For 16 crystals that contain oxygen, the elastic constant C13, elastic constant C44, elastic constant C12 and shear modulus were calculated with MACE-MPA-0+D3(BJ), using MACE 0.3.16, and the results are collected in the following table.

```
crystal            C13 (GPa)  C44 (GPa)  C12 (GPa)  shear modulus (GPa)
ZrHfGe2O8 (I-4m2)     142.34      79.24      80.69                   79
Zn3CdO4 (R-3m)        127.15      59.38     134.80                   60
Y2ScAlO6 (P-6m2)      122.96      97.76     118.76                   68
Lu2GaBiO6 (P-6m2)     114.43      52.32     156.37                   46
GaInO3 (R-3)          113.54      70.43     146.83                   75
PaYO4 (I4_1/amd)      109.98      54.33     100.45                   76
AlAgPt3O8 (R3m)       101.90       4.64     129.86                   23
PrSc3B4O12 (R32)       89.38      41.52     145.06                   42
YSc3B4O12 (R32)        88.87      37.36     144.45                   40
ZrHfO4 (P-4m2)         64.69       6.46     240.34                   48
YGaO3 (P3m1)           62.20      63.59     126.52                   34
Li2Mg2CO (R3m)         55.70      91.81      49.38                   68
Ba2SrTi3O9 (P3m1)      46.37      49.40      80.52                   67
Sr3SeO2 (P-3m1)        46.02      42.63      40.79                   34
MgSiO3 (R-3c)          37.87      41.57      92.75                   57
BaHfSb2O8 (P-3m1)      31.12      11.04      81.26                   18
```

Of the crystals listed, Y2ScAlO6 has the highest elastic constant C44, 97.76 GPa, and AlAgPt3O8 the lowest, 4.64 GPa. As the shear modulus increases, the elastic constant C44 mostly increases too. Not every pair follows this pattern. For MgSiO3 the shear modulus is 57 GPa and for YGaO3 it is 34 GPa, so MgSiO3 has the higher shear modulus, yet the elastic constant C44 of MgSiO3, 41.57 GPa, is lower than the 63.59 GPa of YGaO3. Y2ScAlO6 and Ba2SrTi3O9 have nearly the same shear modulus (68 GPa and 67 GPa) but clearly different elastic constants C44: 97.76 GPa and 49.40 GPa.